# Crystals that contain osmium, calculated mean nearest-neighbour distance, density and formation energy

The following mean nearest-neighbour distance, density and formation energy values were obtained from VASP 6.6.1 calculations with LDA. The set comprised 13 crystals that contain osmium.

| crystal | mean nearest-neighbour distance (Å) | density (g/cm³) | formation energy (eV/atom) |
|---|---|---|---|
| OsPb (P2_13) | 2.733 | 17.9 | 1.039 |
| TaAlOs2 (Heusler) | 2.662 | 16.8 | −0.534 |
| HfOsSi (P-62m) | 2.546 | 14.5 | −0.887 |
| NbAlOs2 (Heusler) | 2.667 | 14.2 | −0.423 |
| TiOs (CsCl type) | 2.637 | 14.0 | −0.741 |
| Al3Os2 (I4/mmm) | 2.549 | 11.4 | −0.501 |
| Os2P2IN (Pc) | 2.114 | 10.4 | 0.205 |
| Os2P2NF (Pc) | 1.990 | 10.4 | −0.427 |
| CoOsSb4 (P2/m) | 2.523 | 10.1 | −0.140 |
| Os2P2NCl (Pc) | 2.091 | 10.0 | −0.094 |
| Ru3OsB8 (Amm2) | 1.918 | 9.1 | −0.289 |
| OsPbAsP (P3m1) | 2.416 | 9.0 | 0.265 |
| CoNiOsSi6 (Imm2) | 2.312 | 6.6 | −0.443 |

The mean nearest-neighbour distance ranged from 1.918 Å for Ru3OsB8 to 2.733 Å for OsPb. In most cases, the crystals with the larger mean nearest-neighbour distance also showed the higher density. The trend did not hold for OsPbAsP compared with Os2P2NF. Although OsPbAsP had the larger mean nearest-neighbour distance (2.416 Å versus 1.990 Å), its density (9.0 g/cm³) was lower than that of Os2P2NF (10.4 g/cm³).